# Calculated values of Fermi velocity, volume per atom and density of states near the Fermi level for crystals of space group P3m1

For 6 crystals of space group P3m1, the Fermi velocity, volume per atom and density of states near the Fermi level were calculated with PBE, using Quantum ESPRESSO 7.5. The results are collected in the following table.

```
crystal   mean Fermi velocity (×10⁵ m/s)  volume per atom (Å³)  DOS within 0.2 eV of the Fermi level (states/eV per atom)
AlWN2                                2.4                  11.3                                                       0.68
AgRhRu2                              4.0                  14.8                                                       1.09
In2NiSn                              6.9                  22.6                                                       0.53
CuSbSe2                              4.1                  26.6                                                       0.40
GaAuSe2                              3.7                  26.7                                                       0.24
CdHgAsCl                             3.0                  31.8                                                       0.16
```

In most cases, a crystal with a larger volume per atom than another had a lower density of states near the Fermi level. This did not hold for AgRhRu2 and AlWN2. The volume per atom of AgRhRu2 was larger (14.8 Å³ against 11.3 Å³), while its density of states near the Fermi level was higher (1.09 states/eV per atom against 0.68 states/eV per atom). Among the crystals of the table, CdHgAsCl had the largest volume per atom, at 31.8 Å³, and AlWN2 the smallest, at 11.3 Å³.